## Mean nearest-neighbour distance and density of states near the Fermi level of sheets that contain niobium

Listed are 9 sheets that contain niobium with their mean nearest-neighbour distance and density of states near the Fermi level, as calculated with rev-vdW-DF2 in CP2K.

```
crystal                              form  mean nearest-neighbour distance (Å)  DOS within 0.2 eV of the Fermi level (states/eV per atom)
NbSe2       turned 180°, Se over a hollow                                2.624                                                      0.907
NbO2                         single layer                                2.086                                                      0.734
Nb3MoS8                      single layer                                2.461                                                      0.545
NbSnTe2Se2                   single layer                                2.717                                                      0.476
NbSnS4                       single layer                                2.515                                                      0.470
NbMoTe4                      single layer                                2.801                                                      0.427
Nb2PdTe6                     single layer                                2.754                                                      0.285
Nb2PdSe6                     single layer                                2.550                                                      0.211
Nb2PdS6                      single layer                                2.416                                                      0.166
```

Of the crystals listed, NbSe2 has the highest density of states near the Fermi level (0.907 states/eV per atom) and Nb2PdS6 the lowest density of states near the Fermi level (0.166 states/eV per atom). Across these crystals, the density of states near the Fermi level gives no clear indication of the mean nearest-neighbour distance. The mean density of states near the Fermi level is 0.221 states/eV per atom for the 3 crystals that contain palladium and 0.593 states/eV per atom for the remainder.